For 12 crystals of space group P31m that contain phosphorus, the lattice parameter a and shear modulus below were calculated with MACE-MPA-0 in MACE 0.3.16.

| crystal | a (Å) | shear modulus (GPa) |
|---|---|---|
| Ga6PN5 | 5.7536 | 70 |
| Al3B3Sb2PN3 | 5.7587 | 45 |
| Mg3Si2GeP3N3 | 6.1287 | 41 |
| YSc3Ga3In2P9 | 6.5214 | 36 |
| Al6As3PN2 | 6.2529 | 35 |
| Al6As3P2N | 6.5594 | 34 |
| Al6Sb3As2P | 7.2077 | 30 |
| Ga6Sb3AsP2 | 7.2263 | 30 |
| Ga6Sb3As2P | 7.2718 | 29 |
| Sc2AlGa3P6 | 6.9063 | 25 |
| In6As3P2N | 7.2324 | 23 |
| Sc2AlGa3P5N | 6.8029 | 15 |

Where the shear modulus is higher, the lattice parameter a tends to be smaller. Ga6Sb3AsP2 breaks this tendency: its shear modulus is higher than that of Sc2AlGa3P5N (30 GPa against 15 GPa), yet its lattice parameter a is larger (7.2263 Å against 6.8029 Å). Ga6Sb3As2P has the largest lattice parameter a in the table, 7.2718 Å. Ga6PN5 has the smallest lattice parameter a, 5.7536 Å.